The following table contains calculated values of volume per atom, formation energy and density for 14 crystals of space group Cm. The calculations were carried out in the unnamed code with PBEsol. It should be kept in mind that the mean atomic mass follows from the formula and is not a result of the calculations.

```
crystal      mean atomic mass (u)  volume per atom (Å³)  formation energy (eV/atom)  density (g/cm³)
ZrTa2Nb3N6                  67.99                 10.63                     -1.3871            10.62
Ga2SiGeO7                   32.01                 10.84                     -2.0718             4.90
MnFeP2                      43.18                 10.97                     -0.7518             6.54
Cu2GeO3                     41.29                 11.29                     -0.8065             6.07
VGaC2                       36.17                 11.82                      0.4131             5.08
Ga5InN6                     45.62                 12.00                     -0.4605             6.31
Al5Ga3As4N4                 43.74                 16.49                     -0.2318             4.41
AlInSbN                     69.39                 19.55                     -0.1913             5.89
In4B2AsP5                   59.22                 20.31                     -0.0715             4.84
Ba2CuAgO3                   70.58                 21.27                     -1.6121             5.51
Al3In2As2P3                 55.34                 23.22                     -0.3815             3.96
Si2Ge3Sn                    65.46                 23.49                      0.0637             4.63
Sn2P2IBr                    84.36                 28.63                     -0.1364             4.89
AlGa2In3Sb6                103.45                 31.59                     -0.0736             5.44
```

In general, the volume per atom tends to be larger where the mean atomic mass is higher. This is a tendency, not a strict rule. Not all crystals follow the trend, as ZrTa2Nb3N6 and Al5Ga3As4N4 show. The mean atomic mass is higher for ZrTa2Nb3N6 (67.99 u versus 43.74 u), but the volume per atom of ZrTa2Nb3N6, 10.63 Å³, is smaller than that of Al5Ga3As4N4, 16.49 Å³. A further exception is found for AlInSbN and Al3In2As2P3. The higher mean atomic mass is held by AlInSbN (69.39 u against 55.34 u), yet its volume per atom is smaller: 19.55 Å³ compared with 23.22 Å³ for Al3In2As2P3. The table can be split into the 4 crystals that contain aluminium and the rest. The mean volume per atom is 22.71 Å³ for the first group and 16.12 Å³ for the second.